This table gives the substitution energy and density of states near the Fermi level of 6 selenium-doped crystals, as obtained from PBEsol calculations carried out in GPAW 26.7.0.

```
crystal    crystal structure                      defect  substitution energy (eV)  DOS within 0.4 eV of the Fermi level (states/eV per atom)
TaW3C4                  Pmm2  Se-doped, cell of 32 atoms                     2.011                                                        0.3
AlB3Sb2P2               Cmm2  Se-doped, cell of 32 atoms                     0.912                                                        0.1
AlInSbP                  R3m  Se-doped, cell of 28 atoms                     0.123                                                        0.2
Tl2BiSb               P4/mmm  Se-doped, cell of 32 atoms                    -0.125                                                        0.5
In3AsPN                 P3m1  Se-doped, cell of 24 atoms                    -0.524                                                        0.1
Al2Bi2Te3               R-3m  Se-doped, cell of 28 atoms                    -0.543                                                        0.3
```

Knowing the density of states near the Fermi level of a crystal in this set tells one little about its substitution energy. At the two ends of the range in substitution energy are Se-doped TaW3C4, with 2.011 eV, and Se-doped Al2Bi2Te3, with -0.543 eV.